Calculated electron mean free path at 300 K, phonon-limited resistivity at 300 K, Poisson's ratio and electron–phonon coupling constant for crystals that contain nickel

Using the unnamed code with PBEsol, electron mean free path at 300 K, phonon-limited resistivity at 300 K, Poisson's ratio and electron–phonon coupling constant were calculated for 8 crystals that contain nickel. The table gives the results.

| crystal | electron mean free path at 300 K (nm) | resistivity from phonons at 300 K (μΩ cm) | Poisson's ratio | electron–phonon coupling λ |
|---|---|---|---|---|
| V3Ni (Pm-3n) | 1.60 | 112.21 | 0.2949 | 0.8 |
| NiRuSi2 (P4mm) | 6.96 | 55.29 | 0.3224 | 0.9 |
| ZrInNi2 (P6_3/mmc) | 6.32 | 18.56 | 0.3291 | 0.3 |
| Ni2W (Cmcm) | 10.52 | 17.31 | 0.3317 | 0.2 |
| NiRh2 (Immm) | 4.76 | 11.59 | 0.2926 | 0.4 |
| Al4Ni3Pt (Cmmm) | 12.94 | 10.26 | 0.3277 | 0.4 |
| Al4Ni3Ag (Cmmm) | 12.55 | 9.25 | 0.3323 | 0.3 |
| NiCu7 (Fm-3m) | 38.81 | 2.58 | 0.3351 | 0.1 |

At 0.3351, the Poisson's ratio of NiCu7 is the highest in the set, while NiRh2 sits at the bottom with 0.2926. Crystals with a larger electron–phonon coupling constant mostly have a lower Poisson's ratio, though not in every case. Compare NiRuSi2 with NiRh2. The electron–phonon coupling constant of NiRuSi2 is 0.9, that of NiRh2 0.4, and yet the Poisson's ratio of NiRuSi2 (0.3224) is higher than that of NiRh2 (0.2926).